# Point defects in crystals that contain indium and their defect formation energy and maximum gap near the Fermi level

The table below lists defect formation energy and maximum gap near the Fermi level for 12 point defects in crystals that contain indium, all calculated at the r2SCAN level with VASP.

```
crystal     crystal structure                                               defect  defect formation energy (eV)  max. gap near the Fermi level (eV)
Al2GaInO6                  Cm  O vacancy (next to 2 Ga and 1 In), cell of 29 atoms                           3.2                               2.550
Al5InN6                    R3           Al vacancy (site 1 of 3), cell of 23 atoms                           9.1                               1.765
YSc2In2N5                 R3m     Y-on-In antisite (site 1 of 2), cell of 30 atoms                          -3.9                               1.585
InAgGeSe4                 I-4                         Ag vacancy, cell of 34 atoms                           1.3                               1.433
Al2InSb3                I-4m2                  In-on-Al antisite, cell of 30 atoms                           0.0                               1.206
Al4GaInN6                  Cm           Al vacancy (site 1 of 4), cell of 23 atoms                           9.5                               1.064
AlGaInAs3                Imm2                    Li interstitial, cell of 31 atoms                           0.3                               0.984
ScAl2InN4                P3m1                         Sc vacancy, cell of 31 atoms                           9.7                               0.949
AlIn2N3                  P3m1            N vacancy (site 4 of 6), cell of 35 atoms                           2.5                               0.709
AlInS3                    R3c                    Al interstitial, cell of 31 atoms                           1.9                               0.564
Sc3InN4                 Pm-3m           N vacancy (next to 6 Sc), cell of 31 atoms                           4.5                               0.515
GaIn5Sb2P4               C222           In vacancy (site 3 of 3), cell of 23 atoms                           3.7                               0.395
```

Ranked by defect formation energy, the Sc vacancy in ScAl2InN4 stands at the top with 9.7 eV and the Y-on-In antisite in YSc2In2N5 at the bottom with -3.9 eV. In this table, maximum gap near the Fermi level and defect formation energy show no clear relation to each other.

Defect energies are given for neutral defects, with atoms exchanged with the pure elements.